# Table of crystals of three elements with computed density and band gap

We computed density and band gap with r2SCAN+rVV10 in VASP for 11 crystals of three elements, and the table gives the results. The mean atomic mass column is not a result of the calculations but follows from the formula.

```
crystal         structure  density (g/cm³)  band gap (eV)  mean atomic mass (u)
Mg4CdO5             I-4m2            3.828          2.321                  29.0
MgSnO3               P4mm            4.711          1.911                  38.2
NaReO4           I4_1/amd            4.793          4.193                  45.5
Ga2SiTe              P3m1            4.809          0.000                  73.8
Ga3As2P             I-4m2            4.977          1.415                  65.0
LiZnN        half-Heusler            4.997          1.072                  28.8
CaGeO3   cubic perovskite            5.144          1.698                  32.1
InAlN2               P3m1            5.480          1.359                  42.5
NaTlS2               R-3m            5.545          1.011                  72.9
GaAgO2             P4/mmm            6.902          0.000                  52.4
InAuO2               R-3m            9.735          0.242                  85.9
```

- The density hardly separates NaReO4 (4.793 g/cm³) from Ga2SiTe (4.809 g/cm³), while the band gap does: 4.193 eV for NaReO4, 0.000 eV for Ga2SiTe.
- As a rule, crystals with a higher density here have a smaller band gap, though not every pair follows it.
- Look at InAlN2 and Ga2SiTe to see that the rule is not strict: InAlN2 has a higher density (5.480 g/cm³ against 4.809 g/cm³), but a larger band gap (1.359 eV against 0.000 eV).
- Taking the 3 crystals that contain gallium on their own gives a mean band gap of 0.472 eV, against 1.726 eV for the others.